Here we have 8 crystals that contain chlorine, and the table gives their maximum zone-centre phonon frequency without LO shift and effective electron mass as we calculate them with PBE+D3(BJ) in the unnamed code.

| crystal | max. phonon at Γ, no LO shift (cm⁻¹) | electron mass (mₑ) |
|---|---|---|
| ScVCl8 (P2) | 441 | 2.72 |
| Lu2PBrCl2 (P2/m) | 374 | 0.85 |
| LuTlAsCl (R3m) | 194 | 0.72 |
| GaCuCl4 (P2/m) | 304 | 0.68 |
| CaCdCl4 (P2/m) | 262 | 0.49 |
| CaCl2 (R-3m) | 230 | 0.94 |
| LiBiBr2Cl2 (Cmmm) | 263 | 0.58 |
| CuSbCl4 (P2/m) | 250 | 0.78 |

If we plot maximum zone-centre phonon frequency without LO shift against effective electron mass for these crystals, we get no clear pattern. If we scan the maximum zone-centre phonon frequency without LO shift column, ScVCl8 comes out on top and LuTlAsCl ends up at the bottom.